Crystals of space group I-42d compared by band gaps

The table lists the band gaps of 11 crystals of space group I-42d, calculated with LDA in GPAW with local orbitals. The crystal structures had been relaxed with r2SCAN before these calculations. Unlike the other values, the mean atomic mass comes directly from the formula.

```
crystal  band gap (eV)  mean atomic mass (u)
InCuSe2           0.00                  84.1
TlCuSe2           0.00                 106.5
GePbP2            0.00                  85.4
SiSnP2            0.00                  52.2
BeSnAs2           0.67                  69.4
BeSnP2            0.90                  47.4
GaAlAs2           1.05                  61.6
CdSiP2            1.32                  50.6
MgGeP2            1.41                  39.7
GaAlP2            1.54                  39.7
Mg2SeS            2.64                  39.9
```

A higher mean atomic mass tends to come with a smaller band gap. The trend does not always hold. BeSnAs2 has a higher mean atomic mass than SiSnP2 (69.4 u against 52.2 u), yet its band gap is larger: 0.67 eV compared with 0.00 eV. The mean atomic mass hardly separates MgGeP2 (39.7 u) from Mg2SeS (39.9 u), while the band gap does, with 1.41 eV against 2.64 eV.

The band gaps from LDA are typically underestimated compared with measurements.